Density of states near the Fermi level and mean nearest-neighbour distance for a set of crystals that contain nitrogen

For 7 crystals that contain nitrogen, the density of states near the Fermi level and mean nearest-neighbour distance were calculated with PBE+D3(BJ), using the unnamed plane-wave code, and the results are collected in the following table. The column of mean atomic mass is obtained from the formula of each crystal rather than from the calculations.

| crystal | structure | DOS within 0.2 eV of the Fermi level (states/eV per atom) | mean atomic mass (u) | mean nearest-neighbour distance (Å) |
|---|---|---|---|---|
| ScB3N4 | Imm2 | 0.191 | 16.7 | 1.522 |
| AlP3N4 | Imm2 | 0.231 | 22.0 | 1.705 |
| CaS3N | R-3 | 0.148 | 30.1 | 1.926 |
| CaSe3N | R-3 | 0.166 | 58.2 | 2.090 |
| ZrHfTiN3 | P3m1 | 0.342 | 59.9 | 2.196 |
| ZrHfNbN3 | P3m1 | 0.358 | 67.4 | 2.226 |
| CaTe3N | R-3 | 0.256 | 87.4 | 2.287 |

The mean nearest-neighbour distance ranges from 1.522 Å for ScB3N4 to 2.287 Å for CaTe3N. Ordered by mean nearest-neighbour distance, the crystals fall in exactly the same sequence as when ordered by mean atomic mass, without exception.